### A computational survey of minimum optical phonon frequency and elastic constant C44 in crystals of two elements

Calculated values of the minimum optical phonon frequency and elastic constant C44 are presented for 9 crystals of two elements. The calculations were carried out with MACE at the MACE-MPA-0 level.

| crystal | min. optical phonon at Γ (cm⁻¹) | C44 (GPa) |
|---|---|---|
| Ge7Pb (P3m1) | 36.1 | 24.78 |
| Ge5Pb (P3m1) | 39.0 | 21.34 |
| Au3Sn (Fm-3m) | 63.0 | 14.72 |
| PaPt3 (P6_3/mmc) | 68.4 | 51.42 |
| Co2Rh (CdI2 type) | 97.1 | 105.30 |
| Cu2Ir (I4/mmm) | 106.8 | 98.54 |
| TaAl12 (Im-3) | 126.1 | 40.09 |
| TiZn3 (Cu3Au type) | 133.7 | 88.12 |
| TiC (P6_3/mmc) | 270.2 | 146.08 |

TiC shows the highest elastic constant C44 of the set (146.08 GPa). At the other end lies Au3Sn, with 14.72 GPa. On the whole, the data show a positive tendency, with a higher elastic constant C44 mostly found alongside a higher minimum optical phonon frequency. Au3Sn and Ge7Pb run counter to this tendency. The minimum optical phonon frequency of Au3Sn (63.0 cm⁻¹) exceeds that of Ge7Pb (36.1 cm⁻¹), whereas the elastic constant C44 of Au3Sn (14.72 GPa) is lower than that of Ge7Pb (24.78 GPa).